# Calculated minimum direct gap, ionisation energy and electron affinity for films that contain tin

For 16 films that contain tin, minimum direct gap, ionisation energy and electron affinity were calculated with LDA using VASP. The results are tabulated below. Structural relaxation preceded these calculations and was done with PBEsol.

| crystal | crystal structure | film | minimum direct gap (eV) | ionisation energy (eV) | electron affinity (eV) |
|---|---|---|---|---|---|
| ZnSnN2(11-20) | P3m1 | 6.8 Å | 0.20 | 5.5 | 5.36 |
| Sn3N4(0001) | P6_3/m | 6.9 Å | 0.22 | 5.5 | 5.32 |
| Ge2SnTe2Se(010) | Cm | 8.3 Å | 0.31 | 4.7 | 4.45 |
| GeSnPbC(11-20) | P3m1 | 8.1 Å | 0.48 | 4.7 | 4.34 |
| Cd2SnO4(010) | Pbam | 14.9 Å | 0.52 | 6.2 | 5.73 |
| Ge2SnSe3(010) | Cm | 6.0 Å | 0.59 | 4.9 | 4.29 |
| SrCdSnH2(11-20) | P3m1 | 9.5 Å | 0.63 | 4.5 | 4.02 |
| GeSn(110) | zinc blende | 8.6 Å, H-capped | 0.70 | 4.6 | 4.02 |
| Na2CdSnTe4(100) | I-42m | 12.3 Å | 0.74 | 5.7 | 4.94 |
| PbSnS2(10-10) | R-3m | 4.8 Å | 0.86 | 5.2 | 4.30 |
| GeSnTeS(11-20) | R3m | 4.1 Å | 1.25 | 5.0 | 4.07 |
| SnSiO4(010) | Cmmm | 12.9 Å | 1.57 | 7.6 | 6.10 |
| SnO2(100) | rutile | 9.5 Å | 1.59 | 8.4 | 6.78 |
| MgSnO2(010) | P2_1/m | 7.0 Å | 1.68 | 4.9 | 3.20 |
| SiGe2Sn(11-20) | R3m | 4.1 Å, H-capped | 1.93 | 5.1 | 3.32 |
| HfSnO4(010) | Cmmm | 6.8 Å | 2.63 | 7.9 | 5.29 |

The ionisation energy is highest for SnO2(100), at 8.4 eV, and lowest for SrCdSnH2(11-20), at 4.5 eV. In most cases, the electron affinity increases as the ionisation energy does. SiGe2Sn(11-20) departs from this. Its ionisation energy is higher than that of Ge2SnTe2Se(010) (5.1 eV against 4.7 eV), yet its electron affinity is smaller (3.32 eV against 4.45 eV). A further deviation concerns GeSnTeS(11-20) and GeSnPbC(11-20). Although GeSnTeS(11-20) has the higher ionisation energy (5.0 eV, compared with 4.7 eV for GeSnPbC(11-20)), its electron affinity is smaller, at 4.07 eV compared with 4.34 eV for GeSnPbC(11-20).